We calculated the volumes per atom of 12 crystals of space group Cm. The calculations used PET-OMat-S and were run in UPET 0.3.1. The mean atomic mass is not a result of the calculations. It follows from the formula.

```
crystal      volume per atom (Å³)  mean atomic mass (u)
Cd3Pb2TeSe4                 34.80                 119.5
In3SbTe5Se                  33.26                 118.3
PdPt3Si4                    15.26                 100.5
KSrAl2Au2                   25.16                  95.8
SiGe3Sn4                    29.42                  90.1
Ta5NbC2N4                   11.76                  89.8
Ge7Sn                       25.48                  78.4
Ta2VMoO8                    13.88                  53.1
Al3GaAsP3                   21.52                  39.8
Mg3MnZnCdO6                 13.29                  33.5
GeSiC2                      11.32                  31.2
CrAlB3                       9.12                  22.3
```

In general, a higher mean atomic mass goes with a larger volume per atom. PdPt3Si4 and Ge7Sn break the tendency. With 100.5 u, PdPt3Si4 has a higher mean atomic mass than Ge7Sn, which has 78.4 u. Yet the volume per atom of PdPt3Si4, 15.26 Å³, is smaller than that of Ge7Sn, 25.48 Å³. Of all crystals in the table, Cd3Pb2TeSe4 has the largest volume per atom and CrAlB3 the smallest. Compare SiGe3Sn4 (mean atomic mass 90.1 u, volume per atom 29.42 Å³) with Ta5NbC2N4 (mean atomic mass 89.8 u, volume per atom 11.76 Å³). The mean atomic masses nearly match, the volumes per atom do not.